## Lattice parameter a and density of states near the Fermi level of crystals of space group P4mm that contain selenium

Calculated values of lattice parameter a and density of states near the Fermi level for 6 crystals of space group P4mm that contain selenium follow. All runs used rev-vdW-DF2 in Quantum ESPRESSO 7.5.

```
crystal      a (Å)  DOS within 0.2 eV of the Fermi level (states/eV per atom)
Ni2SeS       3.737                                                       1.17
Cu2SeS       3.700                                                       0.72
ZnSnSe2      5.064                                                       0.28
CdSnSe2      5.245                                                       0.22
Fe2SeS       3.609                                                       0.63
Cd3SnTe2Se2  4.216                                                       0.28
```

The lattice parameter a tends to be smaller where the density of states near the Fermi level is higher. Compare Ni2SeS and Fe2SeS: the density of states near the Fermi level is 1.17 states/eV per atom against 0.63 states/eV per atom, the lattice parameter a 3.737 Å against 3.609 Å, so Ni2SeS combines a higher density of states near the Fermi level with a lattice parameter a that is larger. The lattice parameter a ranges from 3.609 Å for Fe2SeS to 5.245 Å for CdSnSe2.